**Computed maximum zone-centre phonon frequency without LO shift, lattice parameter c and volume per atom for crystals with the rutile structure**

Using the unnamed code, the maximum zone-centre phonon frequency without LO shift, lattice parameter c and volume per atom were calculated at the r2SCAN level for 10 crystals with the rutile structure, and the values are summarised in the following table.

| crystal | max. phonon at Γ, no LO shift (cm⁻¹) | c (Å) | volume per atom (Å³) |
|---|---|---|---|
| RuSe2 | 284.1 | 3.84 | 20.305 |
| VS2 | 425.5 | 3.20 | 17.348 |
| MgBr2 | 278.1 | 3.94 | 26.802 |
| RuO2 | 711.5 | 3.11 | 10.391 |
| TiS2 | 403.9 | 3.42 | 19.626 |
| WO2 | 722.0 | 2.67 | 10.992 |
| PbO2 | 639.2 | 3.40 | 14.106 |
| MgF2 | 517.7 | 3.05 | 10.846 |
| TiSe2 | 313.0 | 3.57 | 22.746 |
| MgCl2 | 315.2 | 3.72 | 21.895 |

Values of the volume per atom range from 10.391 Å³ for RuO2 to 26.802 Å³ for MgBr2. Crystals with a higher maximum zone-centre phonon frequency without LO shift generally have a smaller volume per atom. WO2 and RuO2 depart from this pattern: with 722.0 cm⁻¹ against 711.5 cm⁻¹, WO2 has the higher maximum zone-centre phonon frequency without LO shift, yet its volume per atom of 10.992 Å³ is larger than the 10.391 Å³ found for RuO2. The mean volume per atom is 11.830 Å³ for the 3 crystals that contain oxygen and 19.938 Å³ for those that do not. The series MgF2 10.846 Å³, MgCl2 21.895 Å³, MgBr2 26.802 Å³ differs only in one element, taken successively down a group, and the volume per atom rises monotonically along it.